### Elastic constant C12, lattice parameter a and elastic constant C44 in crystals of space group Pm-3, computed values

We ran PBEsol calculations in the unnamed plane-wave code for 9 crystals of space group Pm-3. The table shows the resulting elastic constant C12, lattice parameter a and elastic constant C44.

| crystal | C12 (GPa) | a (Å) | C44 (GPa) |
|---|---|---|---|
| PtRhMo6 | 170 | 4.9416 | 68 |
| Ta6AlNi | 113 | 5.0928 | 67 |
| RhIrW6 | 176 | 4.9641 | 94 |
| Ta6RhIr | 126 | 5.1118 | 93 |
| Ti6AlNi | 88 | 4.9607 | 27 |
| IrMo7 | 166 | 4.9646 | 98 |
| AgPtMo6 | 157 | 4.9690 | 52 |
| V6SiSn | 143 | 4.7788 | 61 |
| V6SnSb | 118 | 4.8857 | 52 |

RhIrW6 has the highest elastic constant C12 in the table, with 176 GPa. Ti6AlNi has the lowest elastic constant C12, with 88 GPa. Crystals with a higher elastic constant C44 tend to have a higher elastic constant C12 as well. Take Ta6AlNi and AgPtMo6. The elastic constant C44 of Ta6AlNi is higher (67 GPa vs. 52 GPa), but its elastic constant C12 is lower (113 GPa vs. 157 GPa). This goes against the trend. The elastic constant C44 of PtRhMo6 is 68 GPa. That of Ta6AlNi is 67 GPa, almost the same. Still, their elastic constant C12 values differ clearly: 170 GPa and 113 GPa. Group the crystals by whether they contain molybdenum. The 3 that do have a mean elastic constant C12 of 164 GPa. Those that do not have a mean of 127 GPa.